The table lists 11 point defects in crystals that contain aluminium with their maximum gap near the Fermi level and outward shift of the neighbours, calculated with PBEsol in Quantum ESPRESSO 7.5.

```
crystal     crystal structure                                             defect  max. gap near the Fermi level (eV)  mean outward shift of neighbours (Å)
SrAl2B2O7                 R32          O vacancy (2-fold site), cell of 35 atoms                               3.681                                −0.308
Sc2Al2InN5               R-3m                Al-on-In antisite, cell of 40 atoms                               1.327                                −0.124
AlF3                     R-3c                       Al vacancy, cell of 31 atoms                               7.212                                −0.068
Sc2AlN3                  C2/m  Al-on-Sc antisite (site 1 of 2), cell of 24 atoms                               0.617                                −0.064
YScAl4N6                   Cm          N vacancy (site 2 of 4), cell of 35 atoms                               1.824                                −0.006
YScAlInN4                P2/m                 Y-on-Sc antisite, cell of 32 atoms                               1.403                                 0.070
AlGaAsP                   R3m                As-on-Al antisite, cell of 28 atoms                               0.825                                 0.135
AlP               zinc blende                 Al-on-P antisite, cell of 32 atoms                               0.378                                 0.169
AlGa2InO6                  R3         Ga vacancy (site 2 of 2), cell of 39 atoms                               2.562                                 0.176
ScAlBi2O6                  R3         O vacancy (next to 1 Al), cell of 29 atoms                               1.049                                 0.179
Al3InO6                    R3         Al vacancy (site 1 of 3), cell of 39 atoms                               3.359                                 0.200
```

The outward shift of the neighbours ranges from −0.308 Å for the O vacancy in SrAl2B2O7 to 0.200 Å for the Al vacancy in Al3InO6. Sorting by the outward shift of the neighbours gives no clear ordering of the maximum gap near the Fermi level.